Below are 20 crystals of four elements. We calculated their volume per atom and density with GFN1-xTB, using tblite. The column with mean atomic mass is not a result of the calculations. It follows directly from the formula.

| crystal | structure | mean atomic mass (u) | volume per atom (Å³) | density (g/cm³) |
|---|---|---|---|---|
| AlB4P2N3 | Cm | 17.4 | 12.85 | 2.3 |
| B4AsP2N | Amm2 | 24.3 | 10.76 | 3.7 |
| ZrSi4GeN8 | F-43m | 27.7 | 9.77 | 4.7 |
| TaNb2Si9C12 | P31m | 31.8 | 11.93 | 4.4 |
| Al4GaAsP4 | I-4 | 37.6 | 21.60 | 2.9 |
| ZrSi4Ge2C3 | P3m1 | 38.5 | 15.73 | 4.1 |
| NbSi5Ge3C3 | P3m1 | 40.6 | 16.53 | 4.1 |
| Al3InAs2P2 | Pmm2 | 50.9 | 22.67 | 3.7 |
| TiMo2SnS8 | C2/m | 51.2 | 19.40 | 4.4 |
| Al2Ga2As3P | P-4m2 | 56.1 | 22.58 | 4.1 |
| Si6Ge7Sn2C | P3m1 | 57.9 | 22.48 | 4.3 |
| Ga3InSbN3 | P3m1 | 61.0 | 15.58 | 6.5 |
| Al4Ga2SbAs5 | P3m1 | 62.0 | 23.11 | 4.5 |
| NbSi4Ge6Sn | C222 | 63.3 | 23.27 | 4.5 |
| Al2Ga2SbAs3 | Pmm2 | 67.5 | 23.82 | 4.7 |
| Al2Ga3InAs6 | C222 | 69.0 | 23.29 | 4.9 |
| GaInAsP | R3m | 72.6 | 24.43 | 4.9 |
| In4SbAsP2 | I-42m | 89.7 | 28.58 | 5.2 |
| W3MoSe4S4 | Pm | 91.0 | 18.00 | 8.4 |
| W2Mo2Se7S | Pm | 95.4 | 19.06 | 8.3 |

ZrSi4GeN8 has the smallest volume per atom of all entries. In4SbAsP2 has the largest volume per atom. Crystals with a larger volume per atom tend to have a higher mean atomic mass as well.

Take Al4GaAsP4 and Ga3InSbN3. The volume per atom of Al4GaAsP4 is larger (21.60 Å³ vs. 15.58 Å³), but its mean atomic mass is lower (37.6 u vs. 61.0 u). This goes against the trend. The mean volume per atom is 12.24 Å³ for the 4 crystals that contain nitrogen. It is 21.03 Å³ for the remaining crystals. Compare TiMo2SnS8 and W2Mo2Se7S. The volume per atom is nearly equal (19.40 Å³ and 19.06 Å³). The mean atomic mass, however, is 51.2 u and 95.4 u.